### Crystals of space group P-4m2 that contain phosphorus: calculated Debye temperature, Poisson's ratio and lattice parameter a

The table contains 11 crystals of space group P-4m2 that contain phosphorus. For each crystal it shows the Debye temperature, Poisson's ratio and lattice parameter a, calculated with PBE in the unnamed plane-wave code.

```
crystal    elastic Debye temperature (K)  Poisson's ratio  a (Å)
In2PN                              309.4             0.31  3.896
InBAsP                             351.8             0.29  3.698
In2SbP                             227.0             0.28  4.445
In2AsP                             257.2             0.28  4.296
Al2PN                              643.7             0.27  3.502
Al2AsP                             447.8             0.26  3.974
GaAlP2                             472.4             0.25  3.897
Li2MnCoP2                          493.2             0.24  3.704
AlGa3P4                            448.4             0.24  3.897
Ga2SbP                             306.7             0.24  4.147
Ga2AsP                             370.7             0.23  3.979
```

In general, the Debye temperature is lower where the lattice parameter a is larger, although there are exceptions. The tendency does not hold for GaAlP2 and InBAsP. For GaAlP2, the lattice parameter a is 3.897 Å and the Debye temperature is 472.4 K. For InBAsP, they are 3.698 Å and 351.8 K. So GaAlP2 has the larger lattice parameter a but the higher Debye temperature.